We run PBEsol calculations in SIESTA on 7 crystals of space group P6_3/mmc and collect their net spin moment per atom, degree of spin polarisation near the Fermi level and density of states near the Fermi level in the table below. One column is not a calculated result: the mean atomic mass, which we read off the formula.

```
crystal	mean atomic mass (u)	net moment per atom (μB)	degree of spin polarisation (%)	DOS within 0.2 eV of the Fermi level (states/eV per atom)
MgVN2	25.8	0.13	30	0.4
BaMnS3	57.7	0.58	0	0.3
TiHI	58.6	0.67	99	0.9
MnRuGe	76.2	0.89	12	0.6
InCoNi	77.5	0.27	44	1.2
MnCoSn	77.5	1.15	18	0.8
MnPtGe	107.5	1.16	26	0.6
```

Of all these crystals, MgVN2 shows the smallest net spin moment per atom at 0.13 μB, while MnPtGe reaches 1.16 μB, the largest net spin moment per atom here. If we compare any two crystals, the one with the higher mean atomic mass most often has the larger net spin moment per atom as well. Not every pair follows it. InCoNi has a mean atomic mass of 77.5 u and TiHI one of 58.6 u, but the net spin moment per atom of InCoNi is 0.27 μB, which is smaller than the 0.67 μB of TiHI. With 76.2 u for MnRuGe and 77.5 u for InCoNi, the mean atomic mass barely differs, yet we get 0.89 μB and 0.27 μB for the net spin moment per atom.